This table holds 13 crystals that contain zirconium. Each row gives the formation energy, density and mean nearest-neighbour distance, calculated with PBE in the unnamed plane-wave code.

```
crystal	structure	formation energy (eV/atom)	density (g/cm³)	mean nearest-neighbour distance (Å)
ZrHf3CN3	Amm2	-1.55	11.70	2.2744
ZrHf3N2	Cc	-1.21	11.52	2.2404
ZrHf2TaNbN5	Imm2	-1.38	11.51	2.2340
ZrWN2	P3m1	-0.72	11.23	2.2249
ZrWSi2	Pmc2_1	-0.36	8.64	2.5462
ZrNb2Mo2N5	Imm2	-0.77	8.23	2.1643
YZr2Hf	P3m1	0.07	7.49	3.1872
Zr2HfSe6	P-3m1	-0.99	6.47	2.8426
SrZrFe2O6	P4/mmm	-1.94	5.97	2.0274
ZrSiGe2O8	P2/m	-2.15	5.29	1.8718
NaLaZr2O6	Cm	-3.14	5.10	2.1358
ZrTiV2Si4	Pmm2	-0.41	4.85	2.5314
ZrTi3Si8	Cm	-0.57	4.23	2.5141
```

The mean nearest-neighbour distance and the formation energy tend to rise together. A larger mean nearest-neighbour distance usually goes with a higher formation energy. ZrNb2Mo2N5 has a mean nearest-neighbour distance of 2.1643 Å and a formation energy of -0.77 eV/atom. ZrHf3CN3 has a larger mean nearest-neighbour distance, 2.2744 Å. Its formation energy, -1.55 eV/atom, is nonetheless lower. This pair goes against the trend. At the top of the mean nearest-neighbour distance scale stands YZr2Hf, with 3.1872 Å. At the bottom stands ZrSiGe2O8, with 1.8718 Å.